## Longitudinal speed of sound, volume per atom, transverse speed of sound and elastic constant C12 of crystals of the CsCl type

The table listed the longitudinal speed of sound, volume per atom, transverse speed of sound and elastic constant C12 of 7 crystals of the CsCl type, calculated with RPBE in SIESTA 5.4.2.

| crystal | longitudinal speed of sound (km/s) | volume per atom (Å³) | transverse speed of sound (km/s) | C12 (GPa) |
|---|---|---|---|---|
| AlIr | 5.2 | 13.9 | 2.647 | 190.9 |
| AlRu | 6.6 | 13.8 | 3.690 | 138.3 |
| FeCo | 5.9 | 11.9 | 3.308 | 127.1 |
| AlCo | 7.1 | 11.9 | 4.173 | 120.7 |
| ScPt | 4.3 | 18.4 | 2.072 | 110.6 |
| ScAg | 4.5 | 20.9 | 2.398 | 63.7 |
| ScCd | 4.4 | 22.8 | 2.436 | 53.8 |

Crystals with a larger volume per atom tended to have a lower longitudinal speed of sound. The tendency did not hold for AlRu and FeCo. With a larger volume per atom (13.8 Å³ against 11.9 Å³), AlRu nevertheless had the higher longitudinal speed of sound of the two (6.6 km/s against 5.9 km/s). Although the volume per atom of AlIr (13.9 Å³) was close to that of AlRu (13.8 Å³), the longitudinal speed of sound differed markedly between them, 5.2 km/s against 6.6 km/s. Averaged over the 3 crystals that contain scandium, the volume per atom was 20.7 Å³, and over the rest 12.9 Å³.

As is usual with RPBE, the volumes were expected to come out slightly larger than measured, and the densities slightly too low.